### Films that contain copper: surface energy and mean nearest-neighbour distance

The following table gives surface energy and mean nearest-neighbour distance for 6 films that contain copper. These are calculated values, obtained with UPET at the PET-OMat-S level.

| crystal | crystal structure | film | surface energy (J/m²) | mean nearest-neighbour distance (Å) |
|---|---|---|---|---|
| Co2Cu(110) | I4/mmm | 9.0 Å | 2.195 | 2.414 |
| Ni2Cu3(10-11) | R-3m | 4.3 Å | 2.008 | 2.401 |
| Ni2Cu7(10-10) | P-31m | 3.7 Å | 1.958 | 2.422 |
| Al2CuIr(110) | Cmme | 10.8 Å | 1.526 | 2.525 |
| Al3Cu(010) | C2/m | 4.2 Å | 1.087 | 2.667 |
| CuAg2Sn(100) | Pmn2_1 | 7.1 Å | 0.639 | 2.818 |

The highest surface energy belongs to Co2Cu(110) (2.195 J/m²) and the lowest to CuAg2Sn(100) (0.639 J/m²). A higher surface energy tends to go with a smaller mean nearest-neighbour distance, although not in every case. This does not hold for every pair. Co2Cu(110) has the higher surface energy (2.195 J/m² against 2.008 J/m² for Ni2Cu3(10-11)), yet its mean nearest-neighbour distance is larger: 2.414 Å against 2.401 Å.